Calculated values of maximum zone-centre phonon frequency without LO shift, minimum optical phonon frequency, formation energy and net spin moment per atom for 8 crystals that contain oxygen are given below. All runs used HSE06 in the unnamed code.

```
crystal            max. phonon at Γ, no LO shift (cm⁻¹)  min. optical phonon at Γ (cm⁻¹)  formation energy (eV/atom)  net moment per atom (μB)
KBaTi2O6 (Fm-3m)                                  772.1                           -400.4                      -2.707                       0.1
ZrVO4 (Pc)                                        782.7                            138.7                      -3.065                       0.2
Sr2ScRuO6 (Fm-3m)                                 849.4                           -124.9                      -2.580                       0.3
Ca2ScRuO6 (Fm-3m)                                 894.6                           -219.3                      -2.485                       0.3
Ba2ScRuO6 (Fm-3m)                                 780.7                            119.8                      -2.581                       0.3
Ba2TaFeO6 (Fm-3m)                                 809.2                            123.5                      -2.796                       0.5
Sr2MnO3 (Immm)                                    526.8                            120.9                      -2.423                       0.6
GdGa3O6 (R3)                                      699.3                            127.8                      -2.270                       0.7
```

A larger net spin moment per atom tended to go with a higher formation energy in this table. Against this tendency, the formation energy of Ba2TaFeO6 (-2.796 eV/atom) was lower than that of Sr2ScRuO6 (-2.580 eV/atom), even though Ba2TaFeO6 had the larger net spin moment per atom (0.5 μB against 0.3 μB). The largest net spin moment per atom in the table was found for GdGa3O6, at 0.7 μB. The smallest net spin moment per atom was that of KBaTi2O6, at 0.1 μB. Where the table gave a negative phonon frequency, that frequency was imaginary, and the structure was therefore not stable in this form.